Net spin moments per atom across crystals of space group I4/mmm that contain iron, as calculated

Using WC as implemented in FLEUR, we computed the net spin moments per atom of 10 crystals of space group I4/mmm that contain iron, and the table shows them side by side. The structures themselves come from an earlier relaxation with PBE. The mean atomic mass column is read off the formula, not computed in the runs.

```
crystal    net moment per atom (μB)  mean atomic mass (u)
Fe                            0.000                  55.8
Fe2Ni3Pt2                     1.143                  96.8
FeNi3                         1.148                  58.0
Fe2Au3                        1.195                 140.5
Fe2Pt3                        1.365                 139.4
AlGa2Fe9                      1.564                  55.8
Fe2PdPt                       1.661                 103.3
MnFe3Ni4                      1.669                  57.2
MnFeNi2                       1.799                  57.0
Fe2Co3                        1.951                  57.7
```

Across the table, net spin moments per atom run from 0.000 μB for Fe to 1.951 μB for Fe2Co3. In this table, mean atomic mass and net spin moment per atom show no clear relation. The mean atomic mass of FeNi3 is 58.0 u, almost that of Fe2Co3, 57.7 u. Their net spin moments per atom, 1.148 μB and 1.951 μB, are clearly apart.